### Calculated density, Debye temperature and band gap of crystals that contain oxygen

For each of 10 crystals that contain oxygen, density, Debye temperature and band gap are given. These were obtained with r2SCAN, run in the unnamed code.

| crystal | density (g/cm³) | elastic Debye temperature (K) | band gap (eV) |
|---|---|---|---|
| TaAgO3 (Fd-3m) | 7.91 | 407 | 1.393 |
| Cd2SO (P4/mmm) | 6.76 | 330 | 0.604 |
| NaTaO3 (R3c) | 7.07 | 491 | 3.409 |
| NiO (P4_2/mmc) | 6.43 | 493 | 0.000 |
| VO (Pm-3m) | 5.66 | 840 | 0.000 |
| K2TaVO6 (Fm-3m) | 5.74 | 679 | 0.965 |
| Sc2GeO5 (C2/c) | 3.97 | 589 | 4.943 |
| NaLiAl2O4 (C222_1) | 2.67 | 611 | 4.860 |
| LuGaO3 (P6_3cm) | 8.23 | 474 | 3.352 |
| Sc7Ga5Ge6O30 (P1) | 4.55 | 553 | 4.021 |

At 840 K, the Debye temperature of VO is the highest in the table. The lowest is that of Cd2SO, at 330 K. A tendency is seen: as the density rises, the Debye temperature mostly falls. Against this trend, the Debye temperature of VO (840 K) is higher than that of Sc2GeO5 (589 K), even though the density of VO (5.66 g/cm³) is higher than that of Sc2GeO5 (3.97 g/cm³). A further exception is found for K2TaVO6 and Sc7Ga5Ge6O30: K2TaVO6 has the higher density (5.74 g/cm³ against 4.55 g/cm³), yet its Debye temperature is higher than that of Sc7Ga5Ge6O30 (679 K against 553 K). It is not shown by calculations of this kind that all these crystals can be made. Some have only been described on paper.